Listed here are 6 crystals that contain aluminium with their formation energy, volume per atom, density and Fermi velocity. All values were calculated with revPBE in ABINIT 10.8.3.

| crystal | structure | formation energy (eV/atom) | volume per atom (Å³) | density (g/cm³) | mean Fermi velocity (×10⁵ m/s) |
|---|---|---|---|---|---|
| AlIr | CsCl type | -0.924 | 13.847 | 13.14 | 4.32 |
| AlGaAu | half-Heusler | -0.318 | 19.302 | 8.42 | 10.99 |
| AlRh | CsCl type | -1.072 | 13.707 | 7.87 | 5.42 |
| BeAl | CsCl type | 0.278 | 12.458 | 2.40 | 13.86 |
| BeAl | WC type | 0.313 | 12.968 | 2.30 | 11.50 |
| BeAl | R-3m | 0.236 | 13.058 | 2.29 | 12.91 |

The Fermi velocity ranges from 4.32 ×10⁵ m/s for AlIr to 13.86 ×10⁵ m/s for BeAl (CsCl type). Across the table, density and Fermi velocity tend to move in opposite directions: where the density is higher, the Fermi velocity is mostly lower.

One case against the tendency: AlGaAu, with a higher density than AlRh (8.42 g/cm³ against 7.87 g/cm³), has a Fermi velocity of 10.99 ×10⁵ m/s, which is higher than the 5.42 ×10⁵ m/s of AlRh. Averaged over the 3 crystals that contain beryllium, the Fermi velocity is 12.76 ×10⁵ m/s, compared with 6.91 ×10⁵ m/s for the rest.